# Change in volume per atom and distance to the site's neighbours of point defects in crystals that contain antimony

Here are the change in volume per atom and distance to the site's neighbours for 16 point defects in crystals that contain antimony. All values were calculated with PET-OMat-S+D3(BJ), using UPET.

| crystal | crystal structure | defect | change in volume (%) | mean distance to neighbours (Å) |
|---|---|---|---|---|
| Al5SbAs2P2 | Imm2 | Sn-doped, cell of 30 atoms | 2.7 | 2.5944 |
| Sb2TeSe2 | R3m | 25% I, −1% biaxial strain in the (0001) plane | 2.0 | 3.1174 |
| AlInSbAs | P3m1 | Sn-doped, cell of 36 atoms | 1.3 | 2.7760 |
| Ga3SbP2 | P3m1 | 5.56% Cd | 1.1 | 2.5553 |
| GaIn3Sb2As2 | P3m1 | Ge-doped, cell of 32 atoms | 0.4 | 2.6357 |
| GaInSbP | P3m1 | Si-doped, cell of 32 atoms | 0.1 | 2.4988 |
| SbAsF6 | Pm | Si-doped, cell of 32 atoms | 0.0 | 1.6199 |
| AlGaSbAs | Pmm2 | Zn-doped, cell of 32 atoms | -0.3 | 2.5364 |
| SbI3 | R-3 | Ge-doped, −0.5% biaxial strain in the (0001) plane, cell of 32 atoms | -0.3 | 2.9821 |
| GaInSb2 | P1 | Se-doped, cell of 36 atoms | -0.4 | 2.7096 |
| Sb2Se3 | Pnma | As-doped, cell of 40 atoms | -0.4 | 2.7147 |
| Sb3TeSe2 | P-3m1 | S-doped, cell of 48 atoms | -0.8 | 3.0108 |
| Sb2Te3 | R-3m | Bi-doped, cell of 35 atoms | -0.8 | 3.0516 |
| InB3Sb2P2 | R3m | Mg-doped, cell of 32 atoms | -1.1 | 2.3890 |
| BiSbSe2I2 | Pmn2_1 | P-doped, cell of 24 atoms | -1.2 | 2.6494 |
| BiSbTe3 | R-3m | 5.56% P | -2.8 | 2.6778 |

I don't see a clear connection between the change in volume per atom and the distance to the site's neighbours in these results. The smallest distance to the site's neighbours belongs to Si-doped SbAsF6, at 1.6199 Å. The largest belongs to Sb2TeSe2 with 25% I, at 3.1174 Å. For the 4 crystals that contain tellurium, the average distance to the site's neighbours is 2.9644 Å. For all the others it is 2.5551 Å.